Calculated values of formation energy, mean nearest-neighbour distance and minimum direct gap across crystals of space group P6_3/mmc

Below we give the formation energy, mean nearest-neighbour distance and minimum direct gap for 6 crystals of space group P6_3/mmc, as calculated with PBE in CP2K. The mean atomic mass does not come from the calculations but follows directly from the formula.

| crystal | mean atomic mass (u) | formation energy (eV/atom) | mean nearest-neighbour distance (Å) | minimum direct gap (eV) |
|---|---|---|---|---|
| PbSe | 143.09 | -0.472 | 3.01 | 1.092 |
| SnO2 | 50.24 | -0.971 | 1.94 | 1.111 |
| Ca3ReH7 | 28.50 | -0.465 | 1.98 | 1.432 |
| LiO | 11.47 | -1.423 | 1.81 | 2.071 |
| GeO2 | 34.88 | -1.327 | 1.74 | 2.362 |
| AlInO3 | 37.96 | -2.229 | 1.96 | 2.363 |

A higher formation energy mostly goes with a smaller minimum direct gap in this set. One exception is Ca3ReH7: its formation energy is higher than that of PbSe (-0.465 eV/atom against -0.472 eV/atom), yet its minimum direct gap is larger (1.432 eV against 1.092 eV). With 2.363 eV, AlInO3 reaches the largest minimum direct gap of the set. PbSe marks the other end with 1.092 eV.